### Computed outward shift of the neighbours, maximum shift of a host atom and maximum atomic spin moment of selected point defects in crystals that contain selenium

Each row of the table is one of 15 point defects in crystals that contain selenium. The columns give the outward shift of the neighbours, maximum shift of a host atom and maximum atomic spin moment. All entries were obtained with PBEsol in VASP.

| crystal | crystal structure | defect | mean outward shift of neighbours (Å) | max. shift of a host atom (Å) | max. spin moment of an atom (μB) |
|---|---|---|---|---|---|
| Mn3Te2Se | P-3m1 | Te-on-Se antisite, cell of 24 atoms | 0.134 | 0.13 | 3.929 |
| Y2Se2S | P-6m2 | Y vacancy (6-fold site), −1% biaxial strain in the (0001) plane, cell of 34 atoms | 0.536 | 0.60 | 0.091 |
| MnSe | NiAs type | Se vacancy, cell of 35 atoms | −0.363 | 1.32 | 4.016 |
| K2Se | I4/mmm | Se-on-K antisite, +1.5% biaxial strain in the (001) plane, cell of 24 atoms | 0.089 | 0.44 | 0.260 |
| RuSe2 | Pa-3 | Ru-on-Se antisite, cell of 24 atoms | −0.046 | 0.06 | 0.981 |
| CaSeO4 | I4_1/a | Ca vacancy, cell of 23 atoms | 0.037 | 0.17 | 0.211 |
| ZrHfTe2Se2 | P2/m | Se vacancy, cell of 23 atoms | 0.355 | 0.36 | 0.000 |
| NaAl3H6Se2O14 | R-3m | H vacancy, cell of 25 atoms | 0.179 | 0.21 | 0.591 |
| SrLi4Se2I2 | P4/mmm | I vacancy (4-fold site), cell of 35 atoms | −0.048 | 0.11 | 0.028 |
| Sn3Pb5Se8 | P2/m | Se vacancy (site 3 of 5), cell of 31 atoms | −0.092 | 0.35 | 0.005 |
| NaBiSeS | R3m | Bi-on-Se antisite, cell of 28 atoms | 0.121 | 0.28 | 0.202 |
| GaIn2Cu3Se6 | P-4m2 | In vacancy, cell of 23 atoms | −0.194 | 0.21 | 0.093 |
| Mn2FeSe2S | P3m1 | Se vacancy (next to 3 Fe and 3 Mn), cell of 23 atoms | 0.068 | 0.50 | 3.828 |
| Na2SeO3 | P321 | Na vacancy (site 2 of 3), cell of 35 atoms | 0.165 | 0.20 | 0.095 |
| MnSe2 | Pa-3 | Mn vacancy, cell of 23 atoms | 0.065 | 0.07 | 1.414 |

The maximum atomic spin moments and the outward shifts of the neighbours of these crystals appear unrelated. The 4 crystals that contain manganese have a mean maximum atomic spin moment of 3.297 μB. The others have a mean of 0.232 μB. No crystal in the table exceeds the maximum atomic spin moment of the Se vacancy in MnSe, which is 4.016 μB. None falls below that of the Se vacancy in ZrHfTe2Se2, which is 0.000 μB.